### Crystals of space group P3m1: elastic constant C11, bulk modulus, Young's modulus and volume per atom

The following 7 crystals of space group P3m1 are listed with their elastic constant C11, bulk modulus, Young's modulus and volume per atom, as calculated with PET-MAD-S 1.6+D3(BJ) in the program UPET 0.3.1.

```
crystal     C11 (GPa)  bulk modulus (GPa)  Young's modulus (GPa)  volume per atom (Å³)
Zn3CdS4         107.2                  73                     70                20.618
Zn2CdHgS4        90.0                  66                     55                22.159
Zn2NCl          159.1                  59                     82                16.141
Sn2Se3S         111.3                  37                     50                25.236
ZrHf2Se3S3      126.0                  33                     57                23.905
ZrPI             98.0                  32                     52                27.666
Zn2BrCl3         80.0                  27                     35                21.889
```

The highest elastic constant C11 in the table belongs to Zn2NCl (159.1 GPa), the lowest to Zn2BrCl3 (80.0 GPa). The elastic constant C11 generally follows the Young's modulus. A higher Young's modulus usually comes with a higher elastic constant C11, though not in every case. The trend does not hold everywhere. Compared with Sn2Se3S, Zn2CdHgS4 has a higher Young's modulus (55 GPa against 50 GPa), but its elastic constant C11 is lower (90.0 GPa against 111.3 GPa).